The following table summarises calculated formation energy and volume per atom for 11 crystals of two elements, obtained with PW91 in SIESTA. The mean atomic mass listed in the table is obtained from the formula, not from the calculations.

| crystal | structure | formation energy (eV/atom) | mean atomic mass (u) | volume per atom (Å³) |
|---|---|---|---|---|
| GeSn | zinc blende | 0.02 | 95.67 | 30.51 |
| Si3Sn | P-4m2 | 0.12 | 50.74 | 24.32 |
| MgZn2 | cubic Laves | -0.17 | 51.69 | 16.14 |
| Ni3Pd | Cmmm | 0.07 | 70.62 | 12.02 |
| ReW3 | P2/m | 0.05 | 184.43 | 15.91 |
| CO2 | P6_422 | -0.60 | 14.67 | 8.32 |
| CaCl2 | Pnnm | -2.61 | 36.99 | 28.90 |
| InP | zinc blende | -0.25 | 72.90 | 26.79 |
| Si9C | I-4m2 | 0.16 | 26.48 | 18.44 |
| Hf2V | P-6m2 | 0.21 | 135.97 | 19.51 |
| NbW | CsCl type | -0.05 | 138.37 | 17.08 |

- No clear relation between the volume per atom and the mean atomic mass is apparent in this table.
- Among all entries, the largest volume per atom is found for GeSn and the smallest volume per atom for CO2, with values of 30.51 Å³ and 8.32 Å³ respectively.
- MgZn2 and ReW3 have almost the same volume per atom, 16.14 Å³ and 15.91 Å³, yet their values of the mean atomic mass differ clearly, at 51.69 u and 184.43 u.